The table that follows reports the maximum atomic spin moment and density of states near the Fermi level of 12 point defects in crystals that contain manganese, each calculated with PBEsol in VASP 6.6.1.

| crystal | crystal structure | defect | max. spin moment of an atom (μB) | DOS within 0.4 eV of the Fermi level (states/eV per atom) |
|---|---|---|---|---|
| MnPd | CsCl type | Cu-doped, cell of 32 atoms | 3.771 | 0.62 |
| Ti2MnFeO6 | R3 | Fe interstitial, cell of 41 atoms | 4.172 | 0.39 |
| LaMnSi | P4/nmm | Mn vacancy, cell of 23 atoms | 2.246 | 0.93 |
| SrMn2As2 | P-3m1 | Al-doped, cell of 30 atoms | 2.855 | 0.82 |
| MnFe2Ni9 | P4/mmm | 11.1% Li | 3.259 | 0.83 |
| NbMnC | Pnc2 | P-doped, cell of 24 atoms | 2.054 | 0.69 |
| Mn3W3C | Fd-3m | Mn vacancy (12-fold site), cell of 27 atoms | 0.002 | 0.96 |
| Mn3Ni2PtSb3 | P3m1 | Sb vacancy (next to 6 Mn, 1 Ni and 3 Pt), cell of 35 atoms | 3.922 | 0.37 |
| TaNbMn4 | F-43m | Nb vacancy, cell of 23 atoms | 0.001 | 1.39 |
| MnFeCo3Ni3 | P-4m2 | 16.7% Cu | 2.929 | 1.10 |
| MnGa2Co | I4/mmm | Mn-on-Co antisite, cell of 32 atoms | 2.643 | 0.71 |
| MnZn | CsCl type | Mn-on-Zn antisite, cell of 32 atoms | 2.863 | 0.68 |

The maximum atomic spin moment ranges from 0.001 μB for the Nb vacancy in TaNbMn4 up to 4.172 μB for the Fe interstitial in Ti2MnFeO6. In general, the maximum atomic spin moment is smaller where the density of states near the Fermi level is higher, although the trend is not strict. An exception is MnFeCo3Ni3 with 16.7% Cu: its density of states near the Fermi level is higher than that of P-doped NbMnC (1.10 states/eV per atom against 0.69 states/eV per atom), yet its maximum atomic spin moment is larger (2.929 μB against 2.054 μB). The mean maximum atomic spin moment is 3.453 μB among the 3 crystals that contain iron and 2.262 μB among the rest.